## Poisson's ratio, density and bulk modulus of crystals that contain nitrogen

For each of 20 crystals that contain nitrogen, the following table gives the Poisson's ratio, density and bulk modulus as calculated with SevenNet-l3i5 in SevenNet.

```
crystal    structure  Poisson's ratio  density (g/cm³)  bulk modulus (GPa)
Ta2W3C2N3         Pm           0.3309            15.24                 352
HfVCN            R3m           0.2918            10.13                 309
Hf2CrN3        P-3m1           0.3417            11.72                 308
TiNb2N3        P-3m1           0.3558             7.21                 274
Zr2HfVN4        Pmm2           0.3144             8.55                 252
TiNbN2          Pmm2           0.2461             6.64                 239
NbCrN2          R-3m           0.4013             7.41                 225
TiMoN             C2           0.3279             7.19                 220
Si3Ge3N8          R3           0.2646             4.61                 212
Si3Ge3N8          C2           0.2628             4.62                 211
GaN        rock salt           0.2927             7.12                 209
Al3P3N8          P-6           0.3002             3.10                 190
Sc4InN5         C2/m           0.2476             5.12                 190
YSc2In2N5        P-1           0.2795             6.18                 170
B4P3N          P-43m           0.1869             3.06                 158
InAlN2         P-4m2           0.2905             5.38                 156
Y2ScAl2N5        R3m           0.3647             3.99                 141
Al3GaPN3          Pm           0.3000             3.64                 141
ScIn5N6           R3           0.3364             6.14                 126
Mg3BN3        P4/mmm           0.3013             2.74                 110
```

Crystals with a higher bulk modulus tend to have a higher density as well. Compared with ScIn5N6, Al3P3N8 has a higher bulk modulus (190 GPa vs. 126 GPa) and still a lower density (3.10 g/cm³ vs. 6.14 g/cm³), contrary to the trend. A mean bulk modulus of 290 GPa is found for the 3 entries that contain hafnium, while the remaining entries give 196 GPa. With 352 GPa, Ta2W3C2N3 shows the highest bulk modulus in the table, while the lowest bulk modulus, 110 GPa, belongs to Mg3BN3.